So we have 6 crystals of space group P3m1 that contain oxygen. For each, the table shows the band gap and net spin moment per atom, calculated with PBE. The code was FLEUR MaX-R8.1. The geometries here were relaxed with PBEsol first. These calculations used them as they were.

```
crystal	band gap (eV)	net moment per atom (μB)
LaGdO3	3.3	1.400
LaGd2YO6	3.2	1.400
GdYO3	3.3	1.400
MgCoO2	0.2	0.749
ZnCoO2	0.0	0.738
GaCuO2	0.0	0.000
```

Put the band gap next to the net spin moment per atom. Mostly, when one goes up, so does the other. Keep in mind that PBE tends to give band gaps below the measured values.